### Films that contain phosphorus: surface energy and band gap

This table holds calculated values of the surface energy and band gap for 9 films that contain phosphorus. The calculations were done in GPAW 26.7.0 at the LDA level.

```
crystal          crystal structure    film  surface energy (J/m²)  band gap (eV)
AlP(11-20)               NiAs type   7.2 Å                  0.934           0.00
In3SbAsP(100)                 Imm2   6.5 Å                  0.658           0.00
Nb2AsP(010)                   Imm2   8.4 Å                  2.935           0.00
NbP(110)                    I4_1md  10.5 Å                  2.645           0.00
Os2P2NCl(010)                   Pc  11.2 Å                  0.640           0.00
CaMn2AsP(11-20)               P3m1   7.5 Å                  1.431           0.00
BaCuP(11-20)              P6_3/mmc   8.2 Å                  0.860           0.26
K3P(0001)                 P6_3/mmc   9.7 Å                  0.264           0.30
Al2PN(11-20)                  P3m1   3.4 Å                  0.580           2.63
```

Nb2AsP(010) has the highest surface energy of the table, 2.935 J/m². At the other end is K3P(0001), with 0.264 J/m². There is a general tendency for the band gap to be smaller in crystals whose surface energy is higher. An exception appears with BaCuP(11-20) and Os2P2NCl(010). The band gap of BaCuP(11-20) is larger (0.26 eV, against 0.00 eV for Os2P2NCl(010)), even though BaCuP(11-20) has the higher surface energy (0.860 J/m², against 0.640 J/m²).